Table of density of states near the Fermi level and work function for films with (11-20) faces

Calculations with PBE in SIESTA 5.4.2 yield the density of states near the Fermi level and work function of the 10 films with (11-20) faces in the table. Before these calculations, the structures were relaxed with PBEsol.

| crystal | crystal structure | film | DOS within 0.2 eV of the Fermi level (states/eV per atom) | work function (eV) |
|---|---|---|---|---|
| CoNi2Si6(11-20) | P-3m1 | 7.6 Å | 0.275 | 4.729 |
| Si3C(11-20) | R3m | 8.3 Å | 0.283 | 4.550 |
| VSiC2(11-20) | R3m | 6.2 Å | 0.310 | 4.356 |
| Al3CuAg(11-20) | P3m1 | 8.4 Å | 0.336 | 4.264 |
| NbMoN2(11-20) | P-6m2 | 8.8 Å | 0.380 | 3.813 |
| TaN(11-20) | WC type | 10.2 Å | 0.414 | 4.083 |
| In3NiPd(11-20) | P3m1 | 6.7 Å | 0.478 | 4.115 |
| VGaGe2(11-20) | P3m1 | 4.1 Å | 0.541 | 4.223 |
| AlNiCu(11-20) | P3m1 | 8.0 Å | 0.617 | 4.145 |
| CoAg(11-20) | R-3m | 6.7 Å | 1.035 | 4.024 |

Crystals with a higher density of states near the Fermi level tend to have a smaller work function. A counterexample is AlNiCu(11-20), whose density of states near the Fermi level of 0.617 states/eV per atom is higher than the 0.380 states/eV per atom of NbMoN2(11-20), while its work function, 4.145 eV, is larger than the 3.813 eV found for NbMoN2(11-20). The comparison of VGaGe2(11-20) with TaN(11-20) runs counter to the tendency as well: a higher density of states near the Fermi level, 0.541 states/eV per atom as opposed to 0.414 states/eV per atom, goes with a work function that is larger, 4.223 eV as opposed to 4.083 eV. Averaged over the 3 crystals that contain silicon, the density of states near the Fermi level is 0.289 states/eV per atom, against 0.543 states/eV per atom for the rest.